**Band gaps of crystals of three elements**

The table holds 6 crystals of three elements. It lists their band gaps. Quantum ESPRESSO was used to compute these with PBEsol. The geometry of each crystal was first relaxed with PBE+D3(BJ). The column for mean atomic mass needs no calculation. It follows directly from the formula.

```
crystal  structure  band gap (eV)  mean atomic mass (u)
WMoSe4       P-6m2          0.747                    99
Mo2Se3S       P3m1          0.441                    77
Sn2SeS3     Pmc2_1          0.616                    69
TaMoS4       P-6m2          0.000                    68
ReMo3S8      P-6m2          0.000                    61
Ti2SeS2      P-3m1          0.000                    48
```

The mean atomic mass hardly differs between Sn2SeS3 and TaMoS4. It is 69 u and 68 u. The band gap is clearly different, at 0.616 eV and 0.000 eV. The band gap mostly grows with the mean atomic mass. A few crystals may break this pattern. Compare Mo2Se3S with Sn2SeS3. The mean atomic mass is higher for Mo2Se3S, at 77 u against 69 u. The band gap of Mo2Se3S, 0.441 eV, is nevertheless smaller than that of Sn2SeS3, 0.616 eV.